**Computed transverse speed of sound and minimum optical phonon frequency across crystals that contain arsenic**

For 11 crystals that contain arsenic, the transverse speed of sound and minimum optical phonon frequency shown below come from calculations with PET-MAD-S 1.6, run in UPET.

```
crystal      structure  transverse speed of sound (km/s)  min. optical phonon at Γ (cm⁻¹)
B6AsP5              Cm                              6.65                           160.19
BSi2As           I-42d                              4.59                           156.32
AlIn2AsN2         Imm2                              2.81                            96.76
Ca2Cu2AsP        P-6m2                              3.29                            91.53
Al4Sb2AsP        P-42m                              3.03                            68.12
Al3Sb2As         I-4m2                              2.81                            65.64
Nb4As3C           P3m1                              3.62                            48.96
Al2GaIn2As5        R3m                              2.60                            36.26
AlIn4As2P3         R3m                              2.53                            35.22
Ga2InBi2As       I-4m2                              1.86                            34.38
Ca3AsI3          Pm-3m                              2.27                            28.59
```

By and large, the higher the transverse speed of sound, the higher the minimum optical phonon frequency. Nb4As3C and AlIn2AsN2 go against this tendency. Nb4As3C has the higher transverse speed of sound (3.62 km/s against 2.81 km/s), yet its minimum optical phonon frequency is lower than that of AlIn2AsN2: 48.96 cm⁻¹ compared with 96.76 cm⁻¹. B6AsP5 tops the list for minimum optical phonon frequency with 160.19 cm⁻¹, while Ca3AsI3 comes last with 28.59 cm⁻¹.